The table summarizes LDA results from SIESTA for the ionisation energy, band gap and electron affinity of 13 films that contain oxygen. The structures used here come from a prior relaxation with PBEsol.

```
crystal	crystal structure	film	ionisation energy (eV)	band gap (eV)	electron affinity (eV)
Cd2SnO4(010)	Pbam	10.0 Å	6.23	0.65	5.58
SnO2(001)	Pbcn	5.3 Å	7.54	0.83	6.71
MgTa2O6(001)	P4_2/mnm	4.6 Å	7.49	1.48	6.02
Al2O3(001)	C2/m	10.9 Å	6.98	2.77	4.21
NbGaO4(100)	C2/m	11.9 Å	7.94	3.16	4.78
ZrHfO4(010)	Pc	5.0 Å	7.38	3.33	4.04
LiNbO3(11-20)	R3c	5.1 Å	6.52	3.46	3.06
Y2Hf2O7(010)	C2/m	9.4 Å	5.84	3.58	2.26
HfGeO4(001)	I4_1/a	10.4 Å	7.77	3.69	4.09
LiTaO3(11-20)	R3c	5.1 Å	6.59	3.78	2.81
YTaO4(010)	P2/c	10.8 Å	7.80	4.01	3.80
HfSiO4(110)	I4_1/amd	7.0 Å	8.09	4.15	3.94
Na2SO4(010)	Fddd	4.9 Å	6.49	4.61	1.88
```

At one end of the range sits SnO2(001), with an electron affinity of 6.71 eV. At the other end is Na2SO4(010), with 1.88 eV. There is a general trend for the electron affinity to be smaller where the band gap is larger. HfSiO4(110) does not fit this tendency: its band gap is larger than that of Y2Hf2O7(010) (4.15 eV against 3.58 eV), yet its electron affinity is larger (3.94 eV against 2.26 eV).